## Crystals that contain tungsten compared by mean nearest-neighbour distance, density and formation energy

The mean nearest-neighbour distance, density and formation energy shown here were calculated for 19 crystals that contain tungsten with VASP at the r2SCAN level. Mean atomic masses are taken from the formulas, not from the calculations.

```
crystal    structure  mean nearest-neighbour distance (Å)  mean atomic mass (u)  density (g/cm³)  formation energy (eV/atom)
W2Ge          I4/mcm                               2.5775                 146.8            15.94                        0.34
WSe3          P4/nmm                               2.3383                 105.2             5.00                        0.12
TiTaW2          Pmmm                               2.7619                 149.1            15.05                        0.00
WMo3            R-3m                               2.7352                 117.9            12.42                        0.00
WB2           P6/mmm                               1.9640                  68.5            12.97                       -0.03
TaW2Mo2         C2/m                               2.7345                 148.1            15.18                       -0.08
HfW7N8          Cmmm                               2.1053                  98.6            15.49                       -0.10
ZrWMo2Si4       Pmm2                               2.5347                  72.4             7.66                       -0.18
W5Se8           C2/m                               2.5080                 119.3            10.00                       -0.31
TaWSi4          Cmme                               2.6329                  79.5             9.46                       -0.34
W2MoSi6       I4/mmm                               2.5869                  70.2             8.69                       -0.36
CoWP            Pnma                               2.2313                  91.2            12.67                       -0.37
Ti2VWSi8        C222                               2.4912                  46.3             5.72                       -0.43
Ta3WC4         Pm-3m                               2.2210                  96.8            14.68                       -0.48
TiWN2           Pmm2                               2.1490                  64.9            10.91                       -1.20
ZnCdW4O10       Amm2                               1.9315                  67.1             8.03                       -1.67
K3NaW2O6         P-3                               2.0925                  50.3             4.10                       -1.93
TiRuW2O8          Cm                               1.9402                  53.7             7.78                       -2.13
Hf2VWO8         Cmmm                               1.9781                  60.0             8.42                       -3.11
```

Formation energy and mean atomic mass mostly change together, with higher formation energies going along with higher mean atomic masses. Compare WB2 and Ta3WC4. With -0.03 eV/atom, the formation energy of WB2 is higher than the -0.48 eV/atom of Ta3WC4, yet its mean atomic mass, 68.5 u, is lower than 96.8 u. A further case is WSe3 against TaW2Mo2. Although WSe3 has the higher formation energy (0.12 eV/atom versus -0.08 eV/atom), its mean atomic mass is lower, at 105.2 u compared with 148.1 u for TaW2Mo2.